### Mean nearest-neighbour distance, minimum direct gap and effective electron mass for a set of crystals of four elements

Calculated mean nearest-neighbour distance, minimum direct gap and effective electron mass are given for 15 crystals of four elements, using revPBE as implemented in SIESTA 5.4.2.

| crystal | structure | mean nearest-neighbour distance (Å) | minimum direct gap (eV) | electron mass (mₑ) |
|---|---|---|---|---|
| LaYAl2O6 | R32 | 2.02 | 4.51 | 1.311 |
| RbLiTa2O6 | Amm2 | 2.03 | 2.94 | 0.539 |
| Al2Ga2SnO8 | C2/m | 1.91 | 2.29 | 0.309 |
| ScAlAg2O4 | P-3m1 | 2.07 | 1.99 | 0.448 |
| Ba2ZrSnO6 | P4/mmm | 2.29 | 1.83 | 0.280 |
| Li2TiWO6 | P4/m | 2.01 | 1.83 | 0.494 |
| TiSnPb2O6 | P4/mmm | 2.17 | 1.73 | 0.297 |
| AlGa2AsP2 | Imm2 | 2.43 | 1.42 | 0.102 |
| Ti2SiPb3O9 | P4/mmm | 2.08 | 1.24 | 0.659 |
| Li2NbBiO6 | R3 | 2.01 | 1.09 | 1.027 |
| CdSi2PbO7 | C2 | 1.76 | 0.88 | 0.351 |
| Zn3Cd2Te3Se2 | Cm | 2.61 | 0.80 | 0.078 |
| YScAlN3 | I4mm | 2.08 | 0.63 | 0.239 |
| Zn3Cd2TeSe4 | Imm2 | 2.63 | 0.54 | 0.070 |
| Mg2Hg2TeSe3 | Cm | 2.70 | 0.46 | 0.085 |

Among all entries, Mg2Hg2TeSe3 has the largest mean nearest-neighbour distance at 2.70 Å, while CdSi2PbO7 has the smallest at 1.76 Å. The data show a tendency for mean nearest-neighbour distance to be smaller where effective electron mass is larger. This does not hold for Ti2SiPb3O9 and Al2Ga2SnO8: Ti2SiPb3O9 has the larger effective electron mass (0.659 mₑ against 0.309 mₑ), but its mean nearest-neighbour distance is larger (2.08 Å against 1.91 Å).